Here the isotopically pure lattice thermal conductivity at 300 K and Debye temperature of 12 crystals that contain tellurium are shown. Each value was calculated in VASP, with PBEsol as the method.

| crystal | structure | lattice thermal conductivity at 300 K, single isotopes (W/(m K)) | elastic Debye temperature (K) |
|---|---|---|---|
| Cd2HgTe3 | P3m1 | 2 | 148.8 |
| InTlTe2 | I4/mcm | 0 | 150.7 |
| CsLaTe2 | R-3m | 2 | 158.2 |
| MgCdTe2 | P-4m2 | 5 | 167.3 |
| MgCdTe2 | I-42d | 5 | 167.7 |
| Mg2Zn2CdTe5 | I-4m2 | 6 | 189.6 |
| ZnCdTeSe | Pmm2 | 6 | 200.7 |
| MgZn3Te4 | P-43m | 11 | 208.0 |
| SrTe | rock salt | 10 | 209.7 |
| MgZn2Te2Se | I-4m2 | 7 | 216.0 |
| Li2Te | antifluorite | 9 | 270.6 |
| BeTe | wurtzite | 132 | 329.8 |

The Debye temperature ranges from 148.8 K for Cd2HgTe3 to 329.8 K for BeTe. As a rule, crystals with a higher isotopically pure lattice thermal conductivity at 300 K are seen to have a higher Debye temperature as well, although there are exceptions. An exception to this tendency is formed by MgZn3Te4 and MgZn2Te2Se. The isotopically pure lattice thermal conductivity at 300 K of MgZn3Te4 is higher (11 W/(m K) against 7 W/(m K)), yet its Debye temperature (208.0 K) is lower than that of MgZn2Te2Se (216.0 K).